Calculations with LDA in SIESTA 5.4.2 gave the work function and net spin moment per atom shown here. The set covers 12 films that contain aluminium. The crystal structures were relaxed beforehand with PBEsol.

| crystal | crystal structure | film | work function (eV) | net moment per atom (μB) |
|---|---|---|---|---|
| AlCo2Rh(110) | Pmmm | 8.4 Å | 4.965 | 0.75 |
| AlCo2Cu2(110) | Imm2 | 6.2 Å | 4.933 | 0.53 |
| Al2Fe3Rh5(110) | – | 10 Å, Al at the surface | 4.889 | 1.27 |
| MnAlCo2(110) | – | 10 Å, Al at the surface | 4.841 | 0.99 |
| AlFe3(110) | Fm-3m | 6.0 Å | 4.812 | 1.65 |
| MnAlNi2(110) | Heusler | 6.1 Å | 4.777 | 0.99 |
| Al2CoRu(110) | P4/mmm | 4.1 Å | 4.737 | 0.24 |
| Mn5Al3Co10Sn2(110) | – | 10 Å, Sn at the surface | 4.643 | 0.96 |
| MnAlGe(100) | P4/nmm | 5.8 Å | 4.618 | 0.71 |
| AlFe(110) | CsCl type | 8.3 Å | 4.617 | 0.65 |
| Mn2ZnAl(110) | P4/mmm | 5.7 Å | 4.186 | 1.37 |
| AlCo(11-20) | WC type | 4.1 Å | 4.090 | 0.37 |

The net spin moment per atom and the work function show no clear relation in this table. Split the table by whether the crystals contain cobalt. The 6 that do have a mean net spin moment per atom of 0.64 μB. The others have 1.11 μB.